### Calculated elastic constant C13, formation energy, elastic constant C33 and transverse speed of sound for crystals of space group P3m1

In this section we compare 11 crystals of space group P3m1. With MACE-MPA-0 in MACE 0.3.16, we calculate their elastic constant C13, formation energy, elastic constant C33 and transverse speed of sound, which the table lists.

| crystal | C13 (GPa) | formation energy (eV/atom) | C33 (GPa) | transverse speed of sound (km/s) |
|---|---|---|---|---|
| Cd4Hg2Te5S | 21 | -0.370 | 58.8 | 1.43 |
| Mn3CdSe4 | 30 | -0.471 | 57.3 | 1.73 |
| Mg2HgSeS2 | 35 | -0.964 | 78.1 | 1.85 |
| Cu2PtRh | 107 | 0.006 | 273.8 | 2.24 |
| Si3Ge2Sn2C3 | 67 | 0.403 | 199.4 | 2.73 |
| Al3In3As2N4 | 72 | -0.284 | 188.2 | 2.75 |
| Al5BAs6 | 46 | -0.284 | 159.6 | 2.93 |
| NiRh2Ru | 156 | 0.071 | 404.6 | 3.25 |
| NiRhRu2 | 150 | 0.064 | 422.3 | 3.47 |
| Al4B4As3P5 | 63 | -0.150 | 235.5 | 3.50 |
| Si11Sn | 39 | 0.056 | 184.3 | 3.97 |

Crystals with a higher elastic constant C33 tend to have a higher formation energy as well. Cu2PtRh does not follow this trend. Its elastic constant C33 is higher than that of Si3Ge2Sn2C3 (273.8 GPa against 199.4 GPa), but its formation energy is lower (0.006 eV/atom against 0.403 eV/atom). The highest formation energy we find is that of Si3Ge2Sn2C3, 0.403 eV/atom, and the lowest formation energy is that of Mg2HgSeS2, -0.964 eV/atom.